I calculated the density and volume per atom of 9 crystals of space group Cmc2_1 with PET-OMat-S+D3(BJ), using UPET, and collected the results in the following table. The mean atomic mass followed from the formula and was therefore not one of the calculated results.

```
crystal  density (g/cm³)  mean atomic mass (u)  volume per atom (Å³)
Al3BN4             3.355                    18                   9.1
Si2N2O             2.801                    20                  11.9
Ge2N2O             4.556                    38                  13.8
IF3                4.167                    46                  18.3
AlIn2N3            6.040                    50                  13.7
Zn2CdS3            4.429                    57                  21.2
SnO                6.511                    67                  17.2
Cd2HgS3            5.668                    87                  25.5
CdHg2S3            6.561                   102                  25.7
```

At the top end, the volume per atom of CdHg2S3 was 25.7 Å³. At the bottom end was Al3BN4, with a volume per atom of 9.1 Å³. Crystals with a higher mean atomic mass tended to have a larger volume per atom as well. An exception to this was AlIn2N3: its mean atomic mass (50 u) was higher than that of Ge2N2O (38 u), but its volume per atom (13.7 Å³) was smaller than that of Ge2N2O (13.8 Å³).